Crystals that contain cadmium, density and volume per atom

This table lists the density and volume per atom of 13 crystals that contain cadmium, which I calculated with PBE in the unnamed code. The mean atomic mass is not a result of the calculations. It follows directly from each formula.

| crystal | structure | mean atomic mass (u) | density (g/cm³) | volume per atom (Å³) |
|---|---|---|---|---|
| Cd2I | cubic Laves | 117 | 6.6 | 29.5 |
| Cd2S | Pn-3m | 86 | 4.1 | 34.8 |
| CdI4 | Pm-3m | 124 | 4.3 | 48.4 |
| NaCdI3 | cubic perovskite | 103 | 4.0 | 42.4 |
| BeCdF4 | I4/mmm | 33 | 4.0 | 13.8 |
| Mg2CdTe3 | P6_3mc | 91 | 4.3 | 35.1 |
| MgCd5S6 | P-3m1 | 65 | 5.3 | 20.3 |
| Sr2CdP3 | P6/mmm | 63 | 2.8 | 37.0 |
| CdS | P6_3/mmc | 72 | 4.8 | 24.8 |
| Be3CdS2 | P4/mmm | 34 | 3.2 | 17.8 |
| Cd2C | P6/mmm | 79 | 6.9 | 18.9 |
| Be2CdSe3 | Cmc2_1 | 61 | 4.9 | 20.7 |
| Be3CdF2 | P6/mmm | 30 | 3.9 | 12.5 |

I see a tendency for crystals with a larger volume per atom to have a higher mean atomic mass too, with some exceptions. This does not hold for Sr2CdP3 and Cd2I: Sr2CdP3 has the larger volume per atom of the two, 37.0 Å³ against 29.5 Å³, and still the lower mean atomic mass, 63 u against 117 u. I see the same kind of exception for Be2CdSe3 and Cd2C. With 20.7 Å³, Be2CdSe3 has a larger volume per atom than Cd2C with 18.9 Å³, but its mean atomic mass of 61 u is lower than the 79 u of Cd2C. Of the crystals in the table, 3 contain iodine. Their mean volume per atom is 40.1 Å³, while the others average 23.6 Å³. The volume per atom ranges from 12.5 Å³ for Be3CdF2 up to 48.4 Å³ for CdI4. As is usual for PBE, the volumes are slightly larger than measured and the densities correspondingly slightly lower.